For 8 point defects in crystals that contain niobium, density of states near the Fermi level, change in volume per atom and distance to the site's neighbours were calculated with PBEsol using VASP. The results are given below.

| crystal | crystal structure | defect | DOS within 0.4 eV of the Fermi level (states/eV per atom) | change in volume (%) | mean distance to neighbours (Å) |
|---|---|---|---|---|---|
| NbPdSi | Pnma | 25% Ni | 0.58 | -2.58 | 2.346 |
| NbCrO4 | I-4m2 | 25% N | 0.43 | -0.63 | 1.929 |
| TaNbC2 | P-6m2 | Mo-doped, cell of 32 atoms | 0.40 | -0.52 | 2.128 |
| NbC | rock salt | 6.25% N | 0.35 | -0.17 | 2.283 |
| Nb2Cr2CN | P4mm | Ta-doped, cell of 24 atoms | 0.45 | -0.02 | 2.169 |
| Nb4N3 | I4/mmm | 6.67% O | 0.39 | 0.16 | 2.240 |
| TiTaNbC3 | P3m1 | 16.7% P | 0.37 | 7.55 | 2.560 |
| TaNb4N5 | Amm2 | 20% Cl | 0.31 | 11.82 | 2.740 |

Where the density of states near the Fermi level is higher, the change in volume per atom is usually smaller. Compared with Mo-doped TaNbC2, Ta-doped Nb2Cr2CN has a higher density of states near the Fermi level (0.45 states/eV per atom against 0.40 states/eV per atom) but a larger change in volume per atom (-0.02 % against -0.52 %), contrary to the tendency. The comparison of Nb4N3 with 6.67% O with NbC with 6.25% N runs against the tendency too: density of states near the Fermi level is 0.39 states/eV per atom for Nb4N3 with 6.67% O and 0.35 states/eV per atom for NbC with 6.25% N, so Nb4N3 with 6.67% O has the higher density of states near the Fermi level, but change in volume per atom is 0.16 % for Nb4N3 with 6.67% O and -0.17 % for NbC with 6.25% N, which makes it larger for Nb4N3 with 6.67% O. Mean density of states near the Fermi level: 0.36 states/eV per atom for the 3 crystals that contain tantalum, 0.44 states/eV per atom for the remaining ones. The highest density of states near the Fermi level in the table belongs to NbPdSi with 25% Ni (0.58 states/eV per atom), the lowest to TaNb4N5 with 20% Cl (0.31 states/eV per atom).